Using the unnamed code and rVV10, we determined the density and elastic constant C12 of 6 crystals that contain manganese. The table summarizes these results.

| crystal | structure | density (g/cm³) | C12 (GPa) |
|---|---|---|---|
| MnAu | CsCl type | 12.415 | 103.71 |
| La2MnCdO6 | R-3 | 6.731 | 117.69 |
| MnGeTe3 | R-3 | 5.952 | 26.68 |
| MnGa2S4 | P-3m1 | 3.600 | 32.25 |
| MnCl2 | R-3m | 3.070 | 23.30 |
| MnCl2 | CdI2 type | 3.062 | 24.18 |

Crystals with a higher elastic constant C12 mostly showed a higher density as well. Against this tendency, the elastic constant C12 of La2MnCdO6 (117.69 GPa) exceeded that of MnAu (103.71 GPa), while the density of La2MnCdO6, at 6.731 g/cm³, was lower than that of MnAu, at 12.415 g/cm³. The elastic constant C12 ranged from 23.30 GPa for MnCl2 (R-3m) to 117.69 GPa for La2MnCdO6.